### Debye temperature, Poisson's ratio and lattice parameter a of crystals of space group P3_221

Values of Debye temperature, Poisson's ratio and lattice parameter a for 7 crystals of space group P3_221 are given below. They were computed with VASP using PBEsol.

| crystal | elastic Debye temperature (K) | Poisson's ratio | a (Å) |
|---|---|---|---|
| Se | 217 | 0.22 | 4.0290 |
| Te | 196 | 0.24 | 4.3122 |
| S | 202 | 0.26 | 4.4354 |
| HgTe | 137 | 0.30 | 4.5168 |
| GeO2 | 335 | 0.23 | 4.9876 |
| AlAsO4 | 368 | 0.19 | 5.0499 |
| SiS2 | 318 | 0.29 | 5.6802 |

A higher Poisson's ratio mostly goes with a lower Debye temperature. The tendency does not hold for SiS2 compared with Te. Although SiS2 has the higher Poisson's ratio (0.29, against 0.24 for Te), its Debye temperature of 318 K is higher than the 196 K of Te. Among the crystals listed, Debye temperature is highest for AlAsO4 and lowest for HgTe, with 368 K and 137 K respectively.